**Table of density and volume per atom for crystals that contain gallium**

For 12 crystals that contain gallium, the density and volume per atom were calculated with CHGNet 0.3.0 in the chgnet package and are given in the table. The mean atomic mass is not a result of the calculations but follows from the formula.

| crystal | density (g/cm³) | volume per atom (Å³) | mean atomic mass (u) |
|---|---|---|---|
| AlGa2SbP2 (Imm2) | 4.2 | 23.23 | 58.4 |
| Al2GaN3 (Cm) | 4.2 | 10.96 | 27.6 |
| AlGa4As4P (Cm) | 4.6 | 23.02 | 63.7 |
| GaAs (zinc blende) | 5.1 | 23.68 | 72.3 |
| Ga2InAs3 (I-4m2) | 5.1 | 25.76 | 79.8 |
| Ga3SbAs2 (P3m1) | 5.2 | 25.71 | 80.1 |
| Ga5Sb3As2 (R3m) | 5.3 | 27.25 | 86.4 |
| V2GaN (P6_3/mmc) | 6.6 | 11.75 | 46.4 |
| Ga2InN3 (P-3m1) | 7.6 | 10.84 | 49.4 |
| GaNi (CsCl type) | 8.6 | 12.33 | 64.2 |
| GaCuAg5Sn (Pmm2) | 9.2 | 17.80 | 98.9 |
| GaNiCuPd (F-43m) | 9.5 | 13.03 | 74.6 |

Of all entries, Ga5Sb3As2 has the largest volume per atom (27.25 Å³) and Ga2InN3 the smallest volume per atom (10.84 Å³). In general, the mean atomic mass is higher where the volume per atom is larger. Compared with GaNiCuPd, AlGa2SbP2 goes against the tendency. Its volume per atom is larger (23.23 Å³ against 13.03 Å³), but its mean atomic mass is lower (58.4 u against 74.6 u). The 5 crystals that contain arsenic have a mean volume per atom of 25.08 Å³. The others have a mean volume per atom of 14.28 Å³.